Films that contain magnesium: calculated mean nearest-neighbour distance and surface energy

The table below gives the mean nearest-neighbour distance and surface energy for 7 films that contain magnesium, all of them calculated with PET-OMat-S in UPET.

<table>
<tr><th>crystal</th><th>crystal structure</th><th>film</th><th>mean nearest-neighbour distance (Å)</th><th>surface energy (J/m²)</th></tr>
<tr><td>MgZnSe2(11-20)</td><td>P3m1</td><td>4.1 Å</td><td>2.4361</td><td>0.283</td></tr>
<tr><td>LiMgBi(110)</td><td>half-Heusler</td><td>6.9 Å</td><td>2.7793</td><td>0.410</td></tr>
<tr><td>LiMgAs(110)</td><td>half-Heusler</td><td>4.4 Å</td><td>2.5945</td><td>0.585</td></tr>
<tr><td>MgZn(100)</td><td>Pmmn</td><td>7.8 Å</td><td>2.7686</td><td>0.639</td></tr>
<tr><td>MgSiP2(10-10)</td><td>R-3m</td><td>5.1 Å</td><td>2.3881</td><td>0.811</td></tr>
<tr><td>MgGeN2(11-20)</td><td>R3m</td><td>8.0 Å</td><td>1.8727</td><td>1.163</td></tr>
<tr><td>MgZrN2(11-20)</td><td>R-3m</td><td>6.4 Å</td><td>2.0696</td><td>2.169</td></tr>
</table>

The calculated surface energy is lowest for MgZnSe2(11-20), with 0.283 J/m², and highest for MgZrN2(11-20), with 2.169 J/m². As a rule, though not without exception, a crystal with a higher surface energy has a smaller mean nearest-neighbour distance here. The trend breaks down for MgZn(100) relative to MgZnSe2(11-20). Its surface energy is higher, at 0.639 J/m² against 0.283 J/m², but its mean nearest-neighbour distance is larger, at 2.7686 Å against 2.4361 Å.